The band gap, density and volume per atom of 9 crystals that contain magnesium were obtained from PBE0 calculations run in the unnamed code, and the results are tabulated here. The column of mean atomic mass was derived from the formulas alone.

```
crystal    structure  mean atomic mass (u)  band gap (eV)  density (g/cm³)  volume per atom (Å³)
MgHgSe2        P-4m2                    96           2.11            5.707                  27.8
Mg3SnO         Pm-3m                    42           1.12            4.203                  16.4
Mg3Sb2         P-3m1                    63           1.30            3.989                  26.3
MgTe     zinc blende                    76           3.91            3.736                  33.8
MgTe        wurtzite                    76           3.95            3.727                  33.8
MgSe        wurtzite                    52           4.29            3.260                  26.3
Mg2SO           P3m1                    24           3.35            2.379                  16.9
MgS         wurtzite                    28           5.18            2.064                  22.7
MgH2          rutile                     9           5.56            1.447                  10.1
```

The series MgS 22.7 Å³, MgSe 26.3 Å³, MgTe (wurtzite) 33.8 Å³ differed in one element only, taken from successive rows of one group. Each step down gave a higher volume per atom. The mean atomic mass tended to follow the volume per atom. Crystals whose volume per atom was larger generally showed a higher mean atomic mass. One counterexample was MgTe (zinc blende), whose volume per atom of 33.8 Å³ was larger than that of MgHgSe2, at 27.8 Å³. Its mean atomic mass, 76 u, was nevertheless lower than the 96 u found for MgHgSe2.